Here I collect 10 films that contain zinc and give their ionisation energy, minimum direct gap and electron affinity, each calculated with LDA using SIESTA 5.4.2. Before these calculations, I relaxed the crystal structures with PBEsol.

| crystal | crystal structure | film | ionisation energy (eV) | minimum direct gap (eV) | electron affinity (eV) |
|---|---|---|---|---|---|
| Mg5ZnO6(010) | Cmmm | 19.0 Å | 4.52 | 3.641 | 1.841 |
| Zn5Se2S3(11-20) | R3m | 3.9 Å | 6.14 | 3.298 | 2.841 |
| MgZn2S3(11-20) | P3m1 | 3.9 Å | 6.24 | 3.244 | 2.992 |
| Zn4TeSe2S(11-20) | P3m1 | 4.0 Å | 6.22 | 3.208 | 3.009 |
| MgZnO2(001) | I4_1/amd | 6.4 Å | 4.85 | 2.857 | 3.313 |
| MgZn2Te3(100) | – | 11 Å, Te at the surface | 5.50 | 2.078 | 3.422 |
| Zn4HgTe2Se3(11-20) | R3m | 6.2 Å | 5.61 | 1.716 | 3.898 |
| Zn3BeSeS3(11-20) | R3m | 5.6 Å | 6.14 | 2.310 | 3.922 |
| MgZnCd2O4(11-20) | P3m1 | 8.5 Å | 5.72 | 0.884 | 4.834 |
| ZnGeP2(110) | I-42d | 5.8 Å | 5.42 | 0.309 | 5.267 |

I find the largest minimum direct gap for Mg5ZnO6(010), 3.641 eV, and the smallest for ZnGeP2(110), 0.309 eV. A larger minimum direct gap usually goes with a smaller electron affinity here. The tendency does not hold for Zn3BeSeS3(11-20) and MgZn2Te3(100). The minimum direct gap of Zn3BeSeS3(11-20) is 2.310 eV and that of MgZn2Te3(100) is 2.078 eV, but the electron affinity of Zn3BeSeS3(11-20), 3.922 eV, is larger than the 3.422 eV of MgZn2Te3(100). Of the crystals in the table, 4 contain sulfur. Their mean minimum direct gap is 3.015 eV, while the others average 1.914 eV.